Crystals that contain sulfur, calculated formation energy, density and volume per atom

Below are 13 crystals that contain sulfur with their formation energy, density and volume per atom. All values were calculated with LDA using SIESTA.

```
crystal       structure  formation energy (eV/atom)  density (g/cm³)  volume per atom (Å³)
NaLi3S2           Pn-3m                      −1.364            1.756                  17.0
AlGa4InSe3S3         Cm                      −0.682            4.531                  23.0
Sr3PbS4           Pm-3m                      −2.033            4.807                  25.8
Cu2WS4            I-42m                      −0.513            5.333                  19.5
In8Te3Se3S2          Pm                      −0.447            5.660                  29.4
Zn2Cd4Te5S           P1                      −0.334            5.867                  29.5
Hf3TiS8            Cmmm                      −1.406            6.370                  18.2
Cd4GeTe2S3         I4mm                      −0.438            6.423                  22.6
BiSbTe2S           C2/m                      −0.227            6.864                  29.9
Tl4SnS4           P-43m                      −0.408            7.141                  27.5
MgPb5Se2S4         Amm2                      −0.676            7.500                  24.8
ReWSeS3            P3m1                      −0.729            8.700                  17.3
Pb2SO             P-4m2                      −0.629            8.905                  21.6
```

- The largest volume per atom in the table belongs to BiSbTe2S (29.9 Å³), the smallest to NaLi3S2 (17.0 Å³).
- Crystals with a higher formation energy mostly have a larger volume per atom as well.
- Compare Cu2WS4 with Sr3PbS4: formation energy −0.513 eV/atom against −2.033 eV/atom, volume per atom 19.5 Å³ against 25.8 Å³. The formation energy of Cu2WS4 is higher, yet its volume per atom is smaller.
- The 4 crystals that contain tellurium have a mean volume per atom of 27.9 Å³, the others one of 21.6 Å³.

The list may include crystals that cannot be made. Such calculations do not decide this, and some entries exist only on paper.